For 12 point defects in crystals that contain oxygen, we calculated the maximum atomic spin moment and maximum gap near the Fermi level with WC, using SIESTA 5.4.2. The results are given below. The geometries entering these calculations had been relaxed with PBE.

| crystal | crystal structure | defect | max. spin moment of an atom (μB) | max. gap near the Fermi level (eV) |
|---|---|---|---|---|
| Li3PO4 | Pmn2_1 | Si-doped, cell of 32 atoms | 0.2 | 5.57 |
| SiO2 | P4_12_12 | B-doped, cell of 24 atoms | 0.2 | 5.47 |
| BaSr2P2O8 | R-3m | Sr vacancy, cell of 25 atoms | 0.3 | 5.08 |
| ZrO2 | P4_2/nmc | Nb-doped, cell of 24 atoms | 0.7 | 3.30 |
| AlGaO3 | R3c | Hg-doped, cell of 40 atoms | 0.1 | 2.56 |
| Zr4HfO10 | I4/m | Nb-doped, cell of 60 atoms | 0.8 | 2.47 |
| Li2TaNbO6 | R3 | Nb vacancy, cell of 39 atoms | 1.0 | 2.04 |
| MgZnO2 | P3m1 | 16.7% N, +2.4% biaxial strain in the (0001) plane | 0.6 | 1.17 |
| MgZnAl4O8 | F-43m | H interstitial, cell of 29 atoms | 0.6 | 1.16 |
| Mg2ZnO3 | Immm | 6.67% As | 0.5 | 0.98 |
| TaFeO4 | P2_1/c | O interstitial, cell of 37 atoms | 3.9 | 0.64 |
| CaMn2O4 | Fddd | Ge-doped, cell of 28 atoms | 4.5 | 0.46 |

The maximum gap near the Fermi level spans from 0.46 eV for Ge-doped CaMn2O4 to 5.57 eV for Si-doped Li3PO4. A larger maximum gap near the Fermi level is, in most cases, accompanied by a smaller maximum atomic spin moment.

Compared with Mg2ZnO3 with 6.67% As, Nb-doped Zr4HfO10 has a larger maximum gap near the Fermi level (2.47 eV against 0.98 eV) but a larger maximum atomic spin moment (0.8 μB against 0.5 μB), contrary to the trend. Separating the 3 crystals that contain zinc from the rest gives a mean maximum gap near the Fermi level of 1.10 eV for this group and 3.07 eV for the remainder.